Listed below are the calculated mean nearest-neighbour distance, Young's modulus, elastic constant C13 and product of resistivity and mean free path of 17 crystals that contain aluminium. All values come from PBEsol calculations carried out in VASP 6.6.1.

| crystal | mean nearest-neighbour distance (Å) | Young's modulus (GPa) | C13 (GPa) | resistivity × mean free path (×10⁻¹⁶ Ω m²) |
|---|---|---|---|---|
| NbAlPtRu (P4mm) | 2.6114 | 237.0 | 201 | 8.893 |
| AlRh2W (P4/mmm) | 2.6044 | 376.0 | 190 | 13.830 |
| AlCuPt2 (P4/mmm) | 2.6367 | 246.1 | 185 | 20.564 |
| TaAlCoIr (P4mm) | 2.5438 | 298.0 | 183 | 9.028 |
| Al3CoNiPt (P4mm) | 2.4970 | 198.6 | 172 | 12.016 |
| AlWMo (I4mm) | 2.6734 | 256.8 | 154 | 9.568 |
| TaAl2Rh (P4/mmm) | 2.7506 | 201.2 | 141 | 11.002 |
| Al3NiAgIr (P4mm) | 2.5600 | 181.3 | 135 | 14.671 |
| NbAl3Ni2 (P4/mmm) | 2.5311 | 217.7 | 135 | 12.141 |
| AlCuPt2 (P3m1) | 2.5579 | 205.9 | 132 | 11.827 |
| AlRu (CsCl type) | 2.5774 | 296.4 | 131 | 5.531 |
| AlCuAu2 (I-4m2) | 2.6879 | 88.3 | 127 | 12.031 |
| Al3CoNiRu (P4mm) | 2.4939 | 280.1 | 127 | 15.461 |
| Al3Ni2Rh (P-3m1) | 2.5035 | 152.1 | 104 | 8.043 |
| Al2Ru (P4/mmm) | 2.5278 | 194.8 | 90 | 10.217 |
| Ti3Al2Mo (P-3m1) | 2.6739 | 180.7 | 76 | 40.228 |
| TiAl3 (I4/mmm) | 2.6980 | 216.7 | 48 | 14.486 |

No clear connection between the mean nearest-neighbour distance and the product of resistivity and mean free path can be seen among these crystals.